This page gathers net spin moments per atom for 15 crystals that contain molybdenum. None of these numbers are measured. They come from vdW-DF-cx calculations run in SIESTA 5.4.2. Unlike the other columns, the mean atomic mass needs no calculation. The formula gives it.

\begin{tabular}{lrrr}
\hline
crystal & structure & net moment per atom (μB) & mean atomic mass (u) \\
\hline
RuMo & CsCl type & 0.001 & 99 \\
ReMoTe4 & P-6m2 & 0.077 & 132 \\
MoP2 & Pa-3 & 0.599 & 53 \\
VMoCl6 & P-31m & 0.446 & 45 \\
VMoI6 & P-31m & 0.510 & 114 \\
NbReMo2S8 & P-6m2 & 0.032 & 61 \\
FeMo2 & CdI2 type & 0.827 & 83 \\
VMoS4 & P-6m2 & 0.125 & 46 \\
VMoBr6 & P-31m & 0.452 & 78 \\
Ba2MnMoO6 & Fm-3m & 0.346 & 52 \\
CoW6Mo & P-6m2 & 0.050 & 157 \\
Cd6Mo & Fm-3m & 0.020 & 110 \\
NbVMo2S8 & P-6m2 & 0.066 & 49 \\
ReMoSe4 & P-6m2 & 0.046 & 100 \\
Nb3MoS8 & P-6m2 & 0.000 & 53 \\
\hline
\end{tabular}

Which crystal has the largest net spin moment per atom? It is FeMo2, at 0.827 μB. The smallest belongs to Nb3MoS8, at 0.000 μB. In this table, knowing the net spin moment per atom of a crystal tells you little about its mean atomic mass. The two are not clearly linked. Now group the crystals. Take the 3 that contain niobium. Their net spin moment per atom averages 0.033 μB. For the rest, the average is 0.292 μB. In the series VMoCl6 0.446 μB, VMoBr6 0.452 μB, VMoI6 0.510 μB, one element moves down its group. With each step the net spin moment per atom gets larger.